# Calculated transverse speed of sound and basal-plane phonon-limited electron mobility at 300 K for crystals of space group P3m1

The values in the following table are the transverse speed of sound and basal-plane phonon-limited electron mobility at 300 K of 9 crystals of space group P3m1. I obtained them from PBEsol calculations carried out in Quantum ESPRESSO 7.5. Mobilities combine HSE06 bands (VASP) with GGA electron–phonon couplings (Quantum ESPRESSO).

```
crystal	transverse speed of sound (km/s)	basal-plane phonon-limited electron mobility at 300 K (cm²/(V s))
AlAgS2	2.775	69.79
ScGaN2	3.541	835.30
AlInAsP	2.832	889.28
ScAlInN3	4.663	186.86
AlBN2	6.571	97.36
ZnCdSeS	2.046	515.05
AlIn2N3	3.260	1545.75
MgZn2O3	2.936	208.03
AlBPN	6.189	285.26
```

The basal-plane phonon-limited electron mobility at 300 K does not follow the transverse speed of sound in any clear way here. The transverse speed of sound ranges from 2.046 km/s for ZnCdSeS to 6.571 km/s for AlBN2.